The table lists the defect formation energy, outward shift of the neighbours and maximum shift of a host atom of 8 point defects in crystals that contain molybdenum. All values were calculated with PET-OMat-S+D3(BJ) in UPET.

| crystal | crystal structure | defect | defect formation energy (eV) | mean outward shift of neighbours (Å) | max. shift of a host atom (Å) |
|---|---|---|---|---|---|
| W2Mo2Se3S5 | P3m1 | Mo vacancy (site 1 of 2), cell of 35 atoms | 6.25 | 0.0 | 0.10 |
| MoSeS | P-3m1 | S-on-Mo antisite (next to 6 Se), cell of 36 atoms | 5.13 | 0.1 | 0.14 |
| W2Mo2Se7S | P3m1 | S-on-W antisite (next to 3 S and 3 Se), cell of 36 atoms | 4.49 | 0.1 | 0.10 |
| W3MoSeS7 | P3m1 | S vacancy (site 7 of 7), cell of 47 atoms | 3.54 | 0.0 | 0.07 |
| WMoSeS3 | P3m1 | Se vacancy (next to 3 W), cell of 35 atoms | 2.95 | 0.0 | 0.04 |
| W2MoSe2S4 | Cm | Se-on-S antisite (site 1 of 4), cell of 27 atoms | 0.59 | 0.0 | 0.03 |
| WMo3Se8 | P-6m2 | W-on-Mo antisite (site 1 of 2), cell of 48 atoms | 0.39 | 0.0 | 0.01 |
| WMoS4 | R3m | W-on-Mo antisite, cell of 24 atoms | 0.18 | 0.0 | 0.00 |

The highest defect formation energy belongs to the Mo vacancy in W2Mo2Se3S5, with 6.25 eV. The lowest defect formation energy belongs to the W-on-Mo antisite in WMoS4, with 0.18 eV. There is a trend in the table. Crystals with a higher defect formation energy tend to have a larger maximum shift of a host atom. The trend does not hold for the Mo vacancy in W2Mo2Se3S5 and the S-on-Mo antisite in MoSeS. The Mo vacancy in W2Mo2Se3S5 has a defect formation energy of 6.25 eV and the S-on-Mo antisite in MoSeS one of 5.13 eV. Still, the maximum shift of a host atom of the Mo vacancy in W2Mo2Se3S5 is smaller: 0.10 Å against 0.14 Å. Each defect is neutral. Its energy is for atoms taken from or given to the pure elements.